Calculated mean nearest-neighbour distance, density and formation energy of crystals that contain silicon

The values in this table are calculated mean nearest-neighbour distance, density and formation energy for 17 crystals that contain silicon, obtained with r2SCAN as implemented in the unnamed plane-wave code.

```
crystal          structure  mean nearest-neighbour distance (Å)  density (g/cm³)  formation energy (eV/atom)
Pt4Si3Ge                Pm                                 2.42             12.6                     −0.6310
Zr3Mn3Ir3SiGe2        Imm2                                 2.65             11.2                     −0.4192
Hf6Co3NiSi6             Cm                                 2.43             10.2                     −0.8376
Ni3IrSi4            Pmc2_1                                 2.30              7.9                     −0.5432
Ni3PtSi4Ge4         I4/mmm                                 2.39              7.2                     −0.2517
Cu2Si                P-62m                                 2.47              7.1                      0.0265
ZrHfSi2O8              I-4                                 1.73              6.4                     −3.3680
SnSiO4              I4_1md                                 1.81              5.9                     −2.2354
NiRu2Si6              Immm                                 2.33              5.7                     −0.3756
Li2WSiO6              P4/m                                 1.91              5.7                     −2.3622
CdSiN2               P-6m2                                 2.12              5.5                      0.6737
EuSi3           Cu3Au type                                 2.95              5.4                     −0.0407
Ti3MoSi4              Pmmm                                 2.57              5.1                     −0.4242
Ti2SiGeO8             Immm                                 1.84              4.7                     −2.7949
MgGa2SiN4            I-42m                                 1.84              4.7                     −0.9820
Mg2ZnSi3N6              Cm                                 1.78              3.7                     −0.8806
SrAl2GaSi            P-3m1                                 2.69              3.4                     −0.2861
```

The formation energy is highest for CdSiN2 (0.6737 eV/atom) and lowest for ZrHfSi2O8 (−3.3680 eV/atom). Where the mean nearest-neighbour distance is larger, the formation energy is mostly higher too. Ti3MoSi4 departs from this pattern relative to CdSiN2. Its mean nearest-neighbour distance is larger, 2.57 Å against 2.12 Å, while its formation energy is lower, −0.4242 eV/atom against 0.6737 eV/atom. Of the crystals, 4 contain oxygen. Their mean formation energy is −2.6901 eV/atom, compared with −0.3824 eV/atom for the remainder.